## Band gaps for a set of crystals that contain oxygen

This table gives calculated band gaps for 13 crystals that contain oxygen. The method is LDA, and the calculations were done in GPAW 26.7.0. Relaxation of the structures was done earlier, using r2SCAN. The mean atomic mass is not a calculated result. It follows from the chemical formula. Calculations of this kind do not show whether all of these crystals can be made. Some of them exist only on paper.

```
crystal     structure  mean atomic mass (u)  band gap (eV)
K2WO4            C2/m                    47           4.38
Sr2HfSnO6      P4/mcc                    57           3.53
Ta2O5            C2/c                    63           3.06
BaSrHfTiO6       Pmmm                    55           2.29
WSnO5          Pmc2_1                    55           1.33
Si2SnPbO8        Imm2                    43           1.30
KCdHCO3         P-6m2                    30           1.13
Ba2TaFeO6      P4/mmm                    61           0.00
ScPb2BiO6        Amm2                    76           0.00
Sr2ZrRuO6      P4/mmm                    46           0.00
SnAsO4          I-4m2                    43           0.00
PbO2             Pbcn                    80           0.00
TaIrO4           Pmmm                    73           0.00
```

The mean atomic mass and the band gap show no clear relation in this table.